Here, 13 films that contain magnesium are listed with their ionisation energy, band gap and mean nearest-neighbour distance. Each value was computed with PBE in VASP 6.6.1.

| crystal | crystal structure | film | ionisation energy (eV) | band gap (eV) | mean nearest-neighbour distance (Å) |
|---|---|---|---|---|---|
| MgC2(001) | I4/mmm | 14.1 Å | 6.76 | 2.232 | 1.57 |
| MgS(001) | – | 10 Å, Mg at the surface | 5.60 | 2.897 | 2.56 |
| MgZn5O6(10-10) | P31m | 9.9 Å | 6.23 | 1.544 | 1.95 |
| MgZnTe2(100) | Pmn2_1 | 4.5 Å | 5.81 | 2.817 | 2.64 |
| MgSnTeC(11-20) | R3m | 5.8 Å | 4.48 | 0.330 | 2.16 |
| MgTe(10-10) | P6_3mc | 12.0 Å | 5.59 | 1.904 | 2.75 |
| MgSiN2(100) | Pna2_1 | 13.3 Å | 4.78 | 2.197 | 1.80 |
| MgZn3O4(11-20) | P3m1 | 6.6 Å | 5.91 | 1.761 | 1.93 |
| Mg5Te3Se2(100) | C2/m | 13.7 Å | 5.16 | 1.172 | 2.74 |
| CaMg2Bi2(0001) | P-3m1 | 7.6 Å | 3.93 | 0.568 | 2.95 |
| Mg3Br4F2(100) | I4/mmm | 7.8 Å | 7.34 | 3.867 | 2.28 |
| Mg2TeS(010) | Cm | 8.7 Å | 5.67 | 2.376 | 2.51 |
| MgSiO3(100) | C2/m | 15.6 Å | 6.54 | 3.144 | 1.79 |

The ionisation energy and the band gap seem to rise together. There may be exceptions to this. The trend does not hold for MgZn5O6(10-10) and MgS(001). MgZn5O6(10-10) has an ionisation energy of 6.23 eV, while MgS(001) has 5.60 eV. However, MgZn5O6(10-10) has a band gap of 1.544 eV, which is smaller than the 2.897 eV of MgS(001). MgC2(001) and MgZnTe2(100) are another exception. MgC2(001) has the higher ionisation energy, with 6.76 eV against 5.81 eV. Still, its band gap of 2.232 eV is smaller than the 2.817 eV of MgZnTe2(100).